Below you will find 11 crystals that contain tungsten. Their density, formation energy and volume per atom were calculated with PBEsol, and VASP was the program used. Unlike the other columns, the mean atomic mass comes from the formula alone, not from the calculations.

```
crystal              density (g/cm³)  formation energy (eV/atom)  mean atomic mass (u)  volume per atom (Å³)
Ta2WMoSi8 (Cmm2)               8.643                       -0.51                  72.2                  13.9
W2MoSi6 (C2/m)                 8.737                       -0.50                  70.2                  13.3
NiRuW4 (R-3m)                 15.018                        0.82                 149.2                  16.5
AgW3 (Cmmm)                   17.196                        0.32                 164.8                  15.9
Nb2WO6 (P4_2/mnm)              7.520                       -2.42                  51.7                  11.4
Zr2HfTaNb4W4 (Pmm2)           12.363                       -0.01                 137.4                  18.5
Fe3Co3PtW (P-4m2)             12.807                       -0.02                  90.4                  11.7
TaWN2 (P-6m2)                 15.735                       -0.81                  98.2                  10.4
WPbO4 (Pnna)                   8.979                       -1.95                  75.8                  14.0
Cs2WBr6 (Fm-3m)                5.248                       -1.22                 103.2                  32.7
Zr3NbW2N6 (Cm)                10.126                       -1.12                  68.2                  11.2
```

One trend stands out: when the mean atomic mass is higher, the volume per atom is in most cases larger too. Not every pair follows it. Compare TaWN2 and W2MoSi6: the mean atomic mass of TaWN2 is 98.2 u, that of W2MoSi6 is 70.2 u, but for the volume per atom we find 10.4 Å³ for TaWN2 and 13.3 Å³ for W2MoSi6, so the volume per atom of TaWN2 is smaller.